Summary of mean nearest-neighbour distance and band gap across sheets that contain antimony

Entries: 10 sheets that contain antimony. Columns: mean nearest-neighbour distance and band gap, as calculated with LDA in GPAW 26.7.0.

```json
[
  {"crystal": "GeSb2Te3Se", "form": "single layer", "mean nearest-neighbour distance (Å)": 2.87, "band gap (eV)": 0.650},
  {"crystal": "BiSb3Te6", "form": "single layer", "mean nearest-neighbour distance (Å)": 2.98, "band gap (eV)": 0.713},
  {"crystal": "SbI2", "form": "single layer", "mean nearest-neighbour distance (Å)": 3.25, "band gap (eV)": 0.000},
  {"crystal": "GeBiSbSe4", "form": "single layer", "mean nearest-neighbour distance (Å)": 2.76, "band gap (eV)": 0.000},
  {"crystal": "NbSbC2", "form": "turned 180°, Sb over C", "mean nearest-neighbour distance (Å)": 2.07, "band gap (eV)": 0.440},
  {"crystal": "GeBiSbS4", "form": "single layer", "mean nearest-neighbour distance (Å)": 2.64, "band gap (eV)": 0.000},
  {"crystal": "GaSb", "form": "turned 180°, Sb over Ga", "mean nearest-neighbour distance (Å)": 2.74, "band gap (eV)": 0.000},
  {"crystal": "SnBiSbS4", "form": "single layer", "mean nearest-neighbour distance (Å)": 2.73, "band gap (eV)": 0.529},
  {"crystal": "AlSb", "form": "single layer", "mean nearest-neighbour distance (Å)": 2.52, "band gap (eV)": 0.896},
  {"crystal": "GeSnSb4Se8", "form": "single layer", "mean nearest-neighbour distance (Å)": 2.74, "band gap (eV)": 0.000}
]
```

Across these entries the band gap and the mean nearest-neighbour distance vary without a clear pattern between them.